# Lattice parameter a and density across crystals with the fluorite structure

For 12 crystals with the fluorite structure, the lattice parameter a and density given below were calculated at the PET-MAD-S 1.6 level using UPET 0.3.1.

| crystal | a (Å) | density (g/cm³) |
|---|---|---|
| BaCl2 | 7.34 | 3.50 |
| CaSi2 | 6.59 | 2.23 |
| IrSn2 | 6.37 | 11.03 |
| HfSi2 | 6.26 | 6.34 |
| BaF2 | 6.19 | 4.91 |
| SrF2 | 5.79 | 4.29 |
| CaF2 | 5.45 | 3.20 |
| CoSi2 | 5.31 | 5.11 |
| MgF2 | 4.92 | 3.48 |
| GeO2 | 4.76 | 6.44 |
| SiO2 | 4.53 | 4.29 |
| BeF2 | 4.52 | 3.37 |

Comparing density with lattice parameter a across the table reveals no clear trend. For BeF2 3.37 g/cm³, MgF2 3.48 g/cm³, CaF2 3.20 g/cm³, SrF2 4.29 g/cm³, BaF2 4.91 g/cm³, the density shows no steady trend as the varying element descends its group.